## Table of maximum atomic spin moment, density and volume per atom for crystals that contain lanthanum

The table lists the maximum atomic spin moment, density and volume per atom of 12 crystals that contain lanthanum, as calculated with PBE in VASP. Unlike the other columns, the mean atomic mass follows from the formula alone.

| crystal | mean atomic mass (u) | max. spin moment of an atom (μB) | density (g/cm³) | volume per atom (Å³) |
|---|---|---|---|---|
| LaFeBiO (P4/nmm) | 104.93 | 2.69 | 8.12 | 21.461 |
| LaNdBi2 (R-3m) | 175.28 | 3.13 | 8.04 | 36.216 |
| LaSmCuO4 (I4mm) | 59.54 | 4.92 | 7.12 | 13.883 |
| La2VNiO6 (P4/mmm) | 48.34 | 1.13 | 6.83 | 11.748 |
| LaFeO3 (Pnma) | 48.55 | 2.90 | 6.80 | 11.855 |
| LaFeTe3 (cubic perovskite) | 115.51 | 2.42 | 6.78 | 28.297 |
| La2MnFeO6 (R-3) | 48.46 | 3.46 | 6.75 | 11.921 |
| La3FeO6 (P3m1) | 56.86 | 3.86 | 6.25 | 15.099 |
| La2YTiO6 (P3m1) | 51.06 | 0.84 | 6.00 | 14.123 |
| Ca2LaIrO6 (R-3) | 50.73 | 1.14 | 5.84 | 14.425 |
| LaPrAl2Si2 (Imm2) | 64.99 | 2.03 | 4.82 | 22.413 |
| LaCeCl6 (P-6) | 61.47 | 0.98 | 3.79 | 26.960 |

Where the volume per atom is larger, the mean atomic mass is usually higher too. An exception is seen for Ca2LaIrO6 and LaSmCuO4: Ca2LaIrO6 has the larger volume per atom of the two (14.425 Å³ against 13.883 Å³), yet its mean atomic mass is lower (50.73 u against 59.54 u). Among the listed crystals, 8 contain oxygen. Their mean volume per atom is 14.314 Å³, compared with 28.471 Å³ for the rest.